**Values of band gaps in crystals of space group P3m1**

Using GPAW and r2SCAN, we obtained the band gaps of 13 crystals of space group P3m1, listed in the table that follows. Before the calculations reported here, each structure was relaxed with PBEsol. The mean atomic mass is not produced by the calculations but is fixed by the formula.

| crystal | band gap (eV) | mean atomic mass (u) |
|---|---|---|
| Li3Ag3I5Br | 2.0 | 88.24 |
| ScAlB2N4 | 2.3 | 18.70 |
| CdHgTeSe | 0.0 | 129.89 |
| In2BAs3 | 0.0 | 77.54 |
| YAl5N6 | 3.0 | 25.65 |
| YAlO3 | 3.7 | 32.78 |
| GaInN2 | 0.7 | 53.14 |
| Ge5Pb3 | 0.0 | 123.09 |
| Si2GeC3 | 1.7 | 27.47 |
| Al4Ga2As5N | 0.2 | 53.00 |
| Zn2Sn2SeS3 | 0.8 | 67.92 |
| AlBSbAs | 0.0 | 58.62 |
| Hg4TeSe2S | 0.0 | 140.00 |

Crystals with a larger band gap tend to have a lower mean atomic mass, though not necessarily without exceptions. Compare Li3Ag3I5Br and Al4Ga2As5N. Li3Ag3I5Br has the larger band gap, 2.0 eV against 0.2 eV, yet the mean atomic mass of Li3Ag3I5Br, at 88.24 u, is higher than the 53.00 u of Al4Ga2As5N. Another case runs against the tendency as well. Although the band gap of YAlO3 (3.7 eV) is larger than that of ScAlB2N4 (2.3 eV), the mean atomic mass of YAlO3 is higher than that of ScAlB2N4, with 32.78 u against 18.70 u. Splitting the table, we find a mean band gap of 0.1 eV for the 3 crystals that contain arsenic and of 1.4 eV for all others.